Listed below are 15 single layers with their mean nearest-neighbour distance and work function. All values were computed with r2SCAN using GPAW.

\begin{tabular}{lrr}
\hline
crystal & mean nearest-neighbour distance (Å) & work function (eV) \\
\hline
AgF2 & 2.0877 & 7.152 \\
TiReS4 & 2.3831 & 5.960 \\
VCl3 & 2.3840 & 6.436 \\
Nb2MoS6 & 2.4335 & 6.246 \\
HfMo2S6 & 2.4511 & 5.671 \\
HfVSe2S2 & 2.4851 & 6.001 \\
TaSnSeS3 & 2.4893 & 5.428 \\
ReMoSe4 & 2.5064 & 4.415 \\
TiReSe4 & 2.5132 & 5.440 \\
HfVTeSeS2 & 2.5252 & 5.626 \\
TaMoSe4 & 2.5563 & 5.611 \\
HfVTe2S2 & 2.5681 & 5.401 \\
TiTe2 & 2.7730 & 4.974 \\
ZrSiTe & 2.7873 & 4.829 \\
GeSn2Te6 & 2.8769 & 5.282 \\
\hline
\end{tabular}

Crystals with a larger mean nearest-neighbour distance tend to have a smaller work function. The trend does not hold for HfVTe2S2 against ReMoSe4. Although HfVTe2S2 has a larger mean nearest-neighbour distance, 2.5681 Å compared with 2.5064 Å, its work function of 5.401 eV is larger than the 4.415 eV of ReMoSe4. ReMoSe4 and HfVTeSeS2 have nearly the same mean nearest-neighbour distance, 2.5064 Å and 2.5252 Å, but clearly different work functions, 4.415 eV and 5.626 eV.